## Maximum zone-centre phonon frequency without LO shift and Poisson's ratio of elemental crystals

The table lists the maximum zone-centre phonon frequency without LO shift and Poisson's ratio of 8 elemental crystals. All values were calculated with SevenNet-l3i5 in SevenNet 0.13.0.

| crystal | structure | max. phonon at Γ, no LO shift (cm⁻¹) | Poisson's ratio |
|---|---|---|---|
| C | diamond | 1182.87 | 0.1712 |
| Si | diamond | 427.52 | 0.2781 |
| Al | hcp | 256.59 | 0.3922 |
| Ge | diamond | 223.64 | 0.3067 |
| Pd | hcp | 190.82 | 0.3636 |
| Sn | diamond | 152.91 | 0.3963 |
| Ti | P6/mmm | 119.43 | 0.4095 |
| Ti | hcp | 111.08 | 0.4313 |

Crystals with a higher maximum zone-centre phonon frequency without LO shift mostly have a lower Poisson's ratio. Compare Al and Ge. The maximum zone-centre phonon frequency without LO shift is 256.59 cm⁻¹ for Al and 223.64 cm⁻¹ for Ge. The Poisson's ratio of Al, 0.3922, is nevertheless higher than that of Ge, 0.3067. Of all entries, Ti (hcp) has the highest Poisson's ratio (0.4313). C has the lowest (0.1712).